# Density and volume per atom of crystals that contain tin

Below you'll find the density and volume per atom of 10 crystals that contain tin. Everything was calculated in the unnamed plane-wave code at the r2SCAN+SOC level. Just to be clear, the mean atomic mass comes from the formula, not from the calculations.

| crystal | structure | density (g/cm³) | mean atomic mass (u) | volume per atom (Å³) |
|---|---|---|---|---|
| Pt3Sn | Cu3Au type | 17.946 | 175.99 | 16.3 |
| Si2SnPb5 | P3m1 | 7.219 | 151.36 | 34.8 |
| SnPbTe2 | R-3m | 7.206 | 145.28 | 33.5 |
| Co2Sn3Pb | Fmm2 | 10.115 | 113.53 | 18.6 |
| LiZnAuSn | F-43m | 9.290 | 97.00 | 17.3 |
| Cu2Sn3 | P-3m1 | 7.617 | 96.64 | 21.1 |
| Cs2SnBr6 | Fm-3m | 4.329 | 95.99 | 36.8 |
| SiGe5Sn6 | Cm | 5.352 | 91.96 | 28.5 |
| Si5Sn3 | Pmm2 | 4.100 | 62.07 | 25.1 |
| SnO2 | P4_2/nmc | 7.320 | 50.24 | 11.4 |

Density and volume per atom mostly pull in opposite directions in this table. It doesn't hold for Si2SnPb5 compared with Si5Sn3. Its density is higher (7.219 g/cm³ against 4.100 g/cm³), yet its volume per atom, at 34.8 Å³, is larger than that of Si5Sn3, at 25.1 Å³. Why is Si2SnPb5 denser than Si5Sn3 when its atoms take up more room? The mean atomic mass of Si2SnPb5 is 151.36 u, compared with 62.07 u for Si5Sn3, and that heavier mass more than makes up for the larger volume per atom. There's a further exception with SnO2 and Co2Sn3Pb. The density of Co2Sn3Pb (10.115 g/cm³) is higher than that of SnO2 (7.320 g/cm³), and yet the volume per atom of Co2Sn3Pb, 18.6 Å³, is larger than that of SnO2, 11.4 Å³. So Co2Sn3Pb has more volume per atom than SnO2 and is still denser. The reason is mass: on average its atoms weigh 113.53 u, against 50.24 u for SnO2. Take the 3 crystals that contain silicon: mean density 5.557 g/cm³. The others: mean density 9.118 g/cm³.